The following table summarises calculated Fermi velocity and density of states near the Fermi level for 18 crystals that contain palladium, obtained with PBEsol in FLEUR MaX-R8.1. Before these calculations, the structures were relaxed with a different method, r2SCAN. The mean atomic mass given in the table is not a calculated result but follows directly from the chemical formula.

```
crystal             mean Fermi velocity (×10⁵ m/s)  DOS within 0.2 eV of the Fermi level (states/eV per atom)  mean atomic mass (u)
CuPd2Sn (Heusler)                             9.00                                                      0.392                 98.77
InPd (CsCl type)                              9.66                                                      0.365                110.62
FeNi2Pd (R3m)                                 2.56                                                      1.252                 69.91
InCuPd2 (P4/mmm)                              6.36                                                      0.224                 97.80
TaPd2 (Immm)                                  5.09                                                      0.592                131.26
PdSe (NiAs type)                              4.46                                                      0.470                 92.70
Cu2Pd (I4/mmm)                                8.46                                                      0.280                 77.84
PdGe (NiAs type)                              8.23                                                      0.405                 89.53
CuPdO2 (R-3m)                                 3.02                                                      0.796                 50.49
TaPd (P4/nmm)                                 4.48                                                      0.551                143.69
InAuPd2 (P4/mmm)                              6.17                                                      0.191                131.16
LiPd (CsCl type)                              7.32                                                      0.359                 56.68
TiPdSi2 (P4/mmm)                              4.35                                                      0.483                 52.61
NiPdSi2 (Pmm2)                                6.20                                                      0.289                 55.32
TiPd2Sn (Heusler)                             3.37                                                      0.629                 94.85
AlPd (CsCl type)                              9.74                                                      0.319                 66.70
InPd3 (Cu3Au type)                            3.42                                                      0.845                108.52
NiCuPdSn (Pmmm)                               5.72                                                      0.447                 86.84
```

At 9.74 ×10⁵ m/s, the Fermi velocity of AlPd is highest among these crystals, and at 2.56 ×10⁵ m/s, that of FeNi2Pd is lowest. Sorting the crystals by Fermi velocity reveals a general tendency for the density of states near the Fermi level to be lower where the Fermi velocity is higher. The trend does not hold for every pair. For CuPd2Sn the Fermi velocity is 9.00 ×10⁵ m/s, higher than the 6.17 ×10⁵ m/s of InAuPd2, but the density of states near the Fermi level of CuPd2Sn is 0.392 states/eV per atom, which is higher than the 0.191 states/eV per atom found for InAuPd2. A further exception is found in InPd and InCuPd2. With 9.66 ×10⁵ m/s, InPd has a higher Fermi velocity than InCuPd2, which has 6.36 ×10⁵ m/s, but the density of states near the Fermi level of InPd, 0.365 states/eV per atom, is higher than the 0.224 states/eV per atom of InCuPd2.